The table summarizes PBE results from VASP 6.6.1 for the density of states near the Fermi level, work function, mean nearest-neighbour distance and surface energy of 9 films with (100) faces.

```
crystal        crystal structure    film  DOS within 0.2 eV of the Fermi level (states/eV per atom)  work function (eV)  mean nearest-neighbour distance (Å)  surface energy (J/m²)
IrWO4(100)                  Cmmm   9.9 Å                                                      0.622                5.48                                 1.95                   1.68
MgCu2O3(100)                Pmmn   4.1 Å                                                      0.433                5.01                                 1.88                   0.82
Ni5Pt(100)                  Cmmm   5.4 Å                                                      1.674                4.97                                 2.47                   2.12
WP(100)                     Pnma  14.2 Å                                                      0.495                4.95                                 2.46                   2.24
CoIrSiGe(100)               P2_1   9.3 Å                                                      0.831                4.56                                 2.33                   1.53
TaMo(100)                   Cmmm   4.9 Å                                                      1.540                3.75                                 2.65                   3.14
Hf4CN(100)                  Cmmm   7.6 Å                                                      0.836                3.62                                 2.23                   2.38
BaNi2As2(100)             I4/mmm   6.2 Å                                                      0.778                3.41                                 2.53                   0.75
TiNi(100)                   Cmcm   8.4 Å                                                      1.019                3.18                                 2.48                   2.06
```

Looking down the table, the crystals with a larger work function mostly show a smaller mean nearest-neighbour distance. Still, there are departures from the trend, such as Ni5Pt(100) and Hf4CN(100). Here Ni5Pt(100) has the larger work function, at 4.97 eV against 3.62 eV, while its mean nearest-neighbour distance is larger, at 2.47 Å against 2.23 Å. Likewise, the work function of TaMo(100) (3.75 eV) is larger than that of TiNi(100) (3.18 eV), even though the mean nearest-neighbour distance of TaMo(100) is larger: 2.65 Å against 2.48 Å. Among these crystals, TaMo(100) has the largest mean nearest-neighbour distance at 2.65 Å, while MgCu2O3(100) has the smallest at 1.88 Å.